For 9 point defects in crystals that contain iron, the density of states near the Fermi level and maximum atomic spin moment were calculated with LDA in GPAW 26.7.0 and collected in the table below. Relaxed structures were taken from prior PBEsol calculations.

```
crystal	crystal structure	defect	DOS within 0.4 eV of the Fermi level (states/eV per atom)	max. spin moment of an atom (μB)
Li2MnFeO4	Pmm2	25% Mg	0.45	3.629
MnFe2Ni9	P4/mmm	11.1% Li	0.90	3.034
Fe9CoPt2	P2/m	11.1% Mn	1.01	2.814
Fe5Co3	Im-3m	Fe vacancy (next to 8 Fe), cell of 31 atoms	0.89	2.608
Fe9Co7	Pm-3m	Pt-doped, cell of 32 atoms	0.95	2.579
Fe3Sn	Fm-3m	Pb-doped, cell of 32 atoms	0.94	2.498
Fe3Pt	Cu3Au type	Cu-doped, cell of 32 atoms	1.34	2.404
FeCo2B	Pnma	25% Mn	1.04	2.326
Fe	bcc	Al-doped, cell of 32 atoms	1.01	2.079
```

- The highest density of states near the Fermi level in the table belonged to Cu-doped Fe3Pt (1.34 states/eV per atom), the lowest to Li2MnFeO4 with 25% Mg (0.45 states/eV per atom).
- In most pairs of crystals, the one with the larger maximum atomic spin moment had the lower density of states near the Fermi level.
- Not every pair followed it. Fe9CoPt2 with 11.1% Mn had a larger maximum atomic spin moment than Pb-doped Fe3Sn (2.814 μB against 2.498 μB), but a density of states near the Fermi level of 1.01 states/eV per atom, which was higher than the 0.94 states/eV per atom of Pb-doped Fe3Sn.
- Likewise, Cu-doped Fe3Pt had a larger maximum atomic spin moment than Al-doped Fe, 2.404 μB compared with 2.079 μB. Its density of states near the Fermi level, at 1.34 states/eV per atom, was nevertheless higher than the 1.01 states/eV per atom recorded for Al-doped Fe.